### Table of formation energy and isotopically pure lattice thermal conductivity at 300 K for crystals of three elements

This table lists formation energy and isotopically pure lattice thermal conductivity at 300 K for 7 crystals of three elements. All values were calculated with r2SCAN in the unnamed plane-wave code.

```
crystal,structure,formation energy (eV/atom),"lattice thermal conductivity at 300 K, single isotopes (W/(m K))"
LaTaO4,P2/c,-3.5187,6.1
MoPbO4,I4_1/a,-1.9772,1.3
ZrHf3S8,P2/m,-1.7278,3.7
MgCd2Te3,P3m1,-0.7302,5.7
Al2In3As5,R3m,-0.4625,17.6
Ga4SbAs3,Amm2,-0.3626,25.8
GaB2As3,P3m1,-0.0274,68.0
```

The formation energy ranges from -3.5187 eV/atom for LaTaO4 to -0.0274 eV/atom for GaB2As3. The formation energies mostly follow the isotopically pure lattice thermal conductivities at 300 K. A crystal with a higher isotopically pure lattice thermal conductivity at 300 K usually has a higher formation energy.

LaTaO4 and ZrHf3S8 run against this tendency. The isotopically pure lattice thermal conductivity at 300 K of LaTaO4 is higher, at 6.1 W/(m K) against 3.7 W/(m K). Yet its formation energy is lower, at -3.5187 eV/atom against -1.7278 eV/atom. The 3 crystals that contain arsenic have a mean formation energy of -0.2842 eV/atom. The others have a mean of -1.9885 eV/atom.